For this report, 11 crystals that contain cadmium were studied. Their volume per atom and density, as calculated with MACE-MPA-0+D3(BJ) in MACE, are shown in the table. It should be said that the mean atomic mass is taken from the formula and not from the calculations.

| crystal | structure | volume per atom (Å³) | mean atomic mass (u) | density (g/cm³) |
|---|---|---|---|---|
| ZnCd3O4 | C2/m | 12.373 | 58.33 | 7.828 |
| CdSe2 | Pa-3 | 24.650 | 90.12 | 6.071 |
| MgGa4CdO8 | F-43m | 11.128 | 38.83 | 5.794 |
| MgZn2Cd3O6 | P3m1 | 14.216 | 49.02 | 5.727 |
| Cd2AsPSe6 | R3 | 25.195 | 80.45 | 5.303 |
| Zn2Al2CdO6 | R3m | 11.268 | 35.74 | 5.267 |
| Cd3Se3O10 | P2_1 | 14.561 | 45.88 | 5.233 |
| MgZnCd2Se4 | Cm | 26.641 | 78.80 | 4.912 |
| ZnCd3Cl8 | C2/m | 23.953 | 57.18 | 3.964 |
| Mg3Cd3TeS5 | P3m1 | 25.180 | 58.17 | 3.836 |
| Mg2ZnCdCl8 | P-1 | 22.361 | 42.50 | 3.156 |

The mean atomic mass and the volume per atom seem to follow each other: in most cases, a crystal with a higher mean atomic mass also has a larger volume per atom. ZnCd3O4 departs from this tendency: its mean atomic mass is higher than that of Mg2ZnCdCl8 (58.33 u against 42.50 u), yet its volume per atom is smaller (12.373 Å³ against 22.361 Å³). Another case that does not fit is the comparison of CdSe2 with MgZnCd2Se4. Here CdSe2 reaches a higher mean atomic mass of 90.12 u, compared with 78.80 u for MgZnCd2Se4, and yet its volume per atom of 24.650 Å³ is smaller than the 26.641 Å³ of MgZnCd2Se4. The volume per atom of ZnCd3O4 is 12.373 Å³ and that of Mg3Cd3TeS5 is 25.180 Å³, a clear difference, even though their mean atomic mass is nearly the same (58.33 u and 58.17 u). Taking only the 5 crystals that contain oxygen, the mean volume per atom comes out as 12.709 Å³, compared with 24.663 Å³ for the remaining ones.